### Films with (101) faces compared by density of states near the Fermi level and work function

Below are the density of states near the Fermi level and work function of 9 films with (101) faces. Each value comes from an optB86b-vdW calculation carried out in VASP. The geometries were taken from an earlier relaxation with PBEsol, a method different from the one used here.

```
crystal,crystal structure,film,DOS within 0.2 eV of the Fermi level (states/eV per atom),work function (eV)
LaCo2As2(101),I4/mmm,7.5 Å,0.743,4.43
NbRh(101),–,"11 Å, Nb at the surface",0.742,4.48
Th2Al(101),–,"11 Å, Th at the surface",1.269,3.44
Ta2Nb3Rh5(101),–,"11 Å, Ta at the surface",0.666,4.67
Re2Si(101),I4/mmm,11.1 Å,0.701,4.62
ZrGeSb(101),P4/nmm,13.8 Å,0.359,4.66
Th8La2Al5(101),–,"11 Å, La at the surface",1.235,3.08
CuO(101),P4_2/mmc,10.1 Å,0.600,5.61
Fe2B(101),I4/mcm,6.4 Å,0.866,4.54
```

The highest density of states near the Fermi level belongs to Th2Al(101) (1.269 states/eV per atom) and the lowest to ZrGeSb(101) (0.359 states/eV per atom). The work function and the density of states near the Fermi level largely run against each other: a larger work function usually comes with a lower density of states near the Fermi level. Not every pair fits, however. Compared with Th8La2Al5(101), Th2Al(101) has the larger work function, 3.44 eV against 3.08 eV, and still its density of states near the Fermi level of 1.269 states/eV per atom is higher than the 1.235 states/eV per atom of Th8La2Al5(101).